## Crystals of two elements: formation energy, maximum zone-centre phonon frequency without LO shift, Young's modulus and elastic constant C44

The table lists formation energy, maximum zone-centre phonon frequency without LO shift, Young's modulus and elastic constant C44 for 16 crystals of two elements, calculated with MACE-MPA-0 in MACE 0.3.16.

```
crystal,structure,formation energy (eV/atom),"max. phonon at Γ, no LO shift (cm⁻¹)",Young's modulus (GPa),C44 (GPa)
WSn2,P6_422,0.537,154.2,119.2,37
CuIr,P4/mmm,0.263,208.8,178.8,111
CoCu,NiAs type,0.141,247.7,186.8,56
Co4Ir,I4/mmm,0.063,218.8,301.3,149
TaNb,CsCl type,-0.004,182.2,58.2,12
MgPb3,Cu3Au type,-0.004,112.3,27.6,13
Pt3Re,I4/mmm,-0.033,164.9,349.6,170
HgTe,zinc blende,-0.191,95.9,38.7,21
V7Pt,Im-3m,-0.198,290.7,167.8,60
Ru7Si4,P-6m2,-0.253,409.0,142.3,55
Ta3Te4,P6_3/m,-0.285,176.8,85.0,52
Al2Co,antifluorite,-0.294,280.4,120.5,47
TiAl,P4/mmm,-0.415,273.0,179.1,117
Ni7Si4,P-6m2,-0.468,398.9,163.5,51
Sc3S2,R-3m,-1.510,308.6,124.0,55
TiN,rock salt,-1.778,447.9,401.4,132
```

The elastic constant C44 ranges from 12 GPa for TaNb up to 170 GPa for Pt3Re. Crystals with a higher Young's modulus mostly have a higher elastic constant C44 as well. Compare CoCu with CuIr. With 186.8 GPa, CoCu has a higher Young's modulus than CuIr (178.8 GPa), and still its elastic constant C44 of 56 GPa is lower than that of CuIr, which is 111 GPa.